This table gives the gap between filled and empty levels and maximum atomic spin moment of 8 point defects in crystals that contain oxygen. The values are results of calculations with LDA+U in SIESTA. A prior relaxation with PBEsol provided the crystal structures.

| crystal | crystal structure | defect | gap between filled and empty levels (eV) | max. spin moment of an atom (μB) |
|---|---|---|---|---|
| Hf2SiGeO8 | I-4 | V-doped, cell of 24 atoms | 1.77 | 1.1 |
| ScBiO3 | R3c | Ti-doped, cell of 30 atoms | 0.34 | 0.8 |
| V2Mn2O7 | C2/m | O vacancy (3-fold site), cell of 32 atoms | 0.03 | 4.4 |
| MnFeC2O6 | R-3 | B-doped, cell of 40 atoms | 0.02 | 4.7 |
| K3Ta3B2O12 | P-62m | Ni-doped, cell of 40 atoms | 0.00 | 1.7 |
| YCuO2 | R-3m | Mg-doped, cell of 28 atoms | 0.00 | 0.2 |
| Li2TaNbO6 | R3 | Ti-doped, cell of 40 atoms | 0.00 | 0.2 |
| CuRhO2 | R-3m | Mn-doped, cell of 28 atoms | 0.00 | 4.0 |

Knowing the gap between filled and empty levels of a crystal in this table does not tell us much about its maximum atomic spin moment.